**Results for crystals with the rock-salt structure, lattice parameter a, density of states near the Fermi level and Fermi velocity**

Below are lattice parameter a, density of states near the Fermi level and Fermi velocity for 12 crystals with the rock-salt structure. Every value comes from vdW-DF-C09 calculations done in SIESTA.

| crystal | a (Å) | DOS within 0.2 eV of the Fermi level (states/eV per atom) | mean Fermi velocity (×10⁵ m/s) |
|---|---|---|---|
| ScS | 5.162 | 0.50 | 7.58 |
| GaSb | 5.774 | 0.58 | 11.50 |
| SnP | 5.570 | 0.31 | 14.31 |
| GaSe | 5.505 | 0.43 | 9.41 |
| TiN | 4.222 | 0.40 | 7.33 |
| TiSi | 5.061 | 0.29 | 3.48 |
| SnAs | 5.783 | 0.32 | 14.92 |
| GaBi | 5.952 | 0.58 | 12.62 |
| SiC | 4.072 | 0.16 | 5.42 |
| SnSb | 6.144 | 0.44 | 13.67 |
| ScSe | 5.426 | 0.60 | 6.62 |
| InTe | 6.224 | 0.47 | 9.80 |

Crystals with a higher Fermi velocity tend to have a larger lattice parameter a as well, though not in every case. An exception is SnP against InTe. Its Fermi velocity is higher (14.31 ×10⁵ m/s against 9.80 ×10⁵ m/s), yet its lattice parameter a is smaller (5.570 Å against 6.224 Å). Each step down the group increases the lattice parameter a, as the series SnP 5.570 Å, SnAs 5.783 Å, SnSb 6.144 Å shows.